The gap between filled and empty levels and maximum shift of a host atom of selected selenium interstitials, as calculated

Each row of the table corresponds to one of 11 selenium interstitials and gives its gap between filled and empty levels and maximum shift of a host atom. The values were calculated with GFN1-xTB using tblite.

```
crystal    crystal structure                                                                       defect  gap between filled and empty levels (eV)  max. shift of a host atom (Å)
WMoSe4                 P-6m2                                            Se interstitial, cell of 25 atoms                                       0.0                            0.3
WSe2                P6_3/mmc  Se interstitial, −1.2% biaxial strain in the (0001) plane, cell of 25 atoms                                       0.0                            0.3
WMoSe2S2               P-6m2                                            Se interstitial, cell of 25 atoms                                       0.2                            0.9
Mo2SeS3                P-3m1                                            Se interstitial, cell of 37 atoms                                       0.2                            1.4
Mo4TeSeS6               P3m1                                            Se interstitial, cell of 37 atoms                                       0.3                            1.4
W3MoSeS7                P3m1                                            Se interstitial, cell of 49 atoms                                       0.4                            1.3
MoSeS                  P-6m2                                            Se interstitial, cell of 37 atoms                                       0.5                            1.3
W5Se4S6                   Cm                                            Se interstitial, cell of 31 atoms                                       0.7                            0.5
W3MoSe4S4                 Cm                                            Se interstitial, cell of 25 atoms                                       0.8                            1.6
WSeS                    C2/m                                            Se interstitial, cell of 25 atoms                                       0.9                            2.8
W3Se2S4                 P3m1                                            Se interstitial, cell of 37 atoms                                       1.0                            1.6
```

For the 7 crystals that contain molybdenum, the mean gap between filled and empty levels comes to 0.3 eV, against 0.7 eV for the other entries. In general, the maximum shift of a host atom follows the gap between filled and empty levels: where the gap between filled and empty levels is larger, the maximum shift of a host atom is usually larger too. One departure from this trend is the Se interstitial in W5Se4S6: its gap between filled and empty levels of 0.7 eV is larger than that of the Se interstitial in Mo2SeS3 (0.2 eV), yet its maximum shift of a host atom, 0.5 Å, is smaller than the 1.4 Å of the Se interstitial in Mo2SeS3.